Here we have 8 crystals of three elements, and for each one the minimum direct gap, isotopically pure lattice thermal conductivity at 300 K and minimum optical phonon frequency were calculated with PBEsol, using the unnamed code.

```
crystal   structure  minimum direct gap (eV)  lattice thermal conductivity at 300 K, single isotopes (W/(m K))  min. optical phonon at Γ (cm⁻¹)
Zn2CdS3        Imm2                     1.57                                                             14.87                               63
Al7Sb6As        R3m                     0.43                                                             25.55                               30
MgZn5Se6       Pmm2                     1.39                                                             12.47                               42
AlGa3P4        P3m1                     1.42                                                             60.15                               63
Zn3Te2S        P3m1                     0.37                                                              7.89                               38
ZnCdTe2      Pmn2_1                     0.84                                                              4.64                               28
In5AsP4        Imm2                     0.33                                                             33.17                               48
Zr3N2O3        Cmcm                     2.92                                                             14.70                              112
```

There is a tendency here: where the minimum direct gap is larger, the minimum optical phonon frequency is usually higher too. The tendency does not hold for every pair. ZnCdTe2 has the larger minimum direct gap (0.84 eV against 0.33 eV for In5AsP4), yet its minimum optical phonon frequency of 28 cm⁻¹ is lower than that of In5AsP4, at 48 cm⁻¹. Of all the crystals here, the minimum direct gap is largest for Zr3N2O3 (2.92 eV) and smallest for In5AsP4 (0.33 eV).